# Maximum zone-centre phonon frequency without LO shift and mean nearest-neighbour distance of crystals that contain gallium

The table lists the maximum zone-centre phonon frequency without LO shift and mean nearest-neighbour distance of 6 crystals that contain gallium, calculated with HSE06+D3 in VASP.

<table>
<tr><th>crystal</th><th>structure</th><th>max. phonon at Γ, no LO shift (cm⁻¹)</th><th>mean nearest-neighbour distance (Å)</th></tr>
<tr><td>GaInS3</td><td>Cmc2_1</td><td>395.87</td><td>2.3255</td></tr>
<tr><td>GaS</td><td>P6_3/mmc</td><td>369.85</td><td>2.3270</td></tr>
<tr><td>MgGa2Se4</td><td>R-3m</td><td>333.97</td><td>2.4067</td></tr>
<tr><td>GaSe</td><td>P6_3/mmc</td><td>311.58</td><td>2.4526</td></tr>
<tr><td>GaSe</td><td>R3m</td><td>311.20</td><td>2.4540</td></tr>
<tr><td>Ga2TeSe</td><td>P-6m2</td><td>299.94</td><td>2.5062</td></tr>
</table>

There is no exception: the maximum zone-centre phonon frequency without LO shift and the mean nearest-neighbour distance put the crystals in opposite orders. The maximum zone-centre phonon frequency without LO shift ranges from 299.94 cm⁻¹ for Ga2TeSe to 395.87 cm⁻¹ for GaInS3.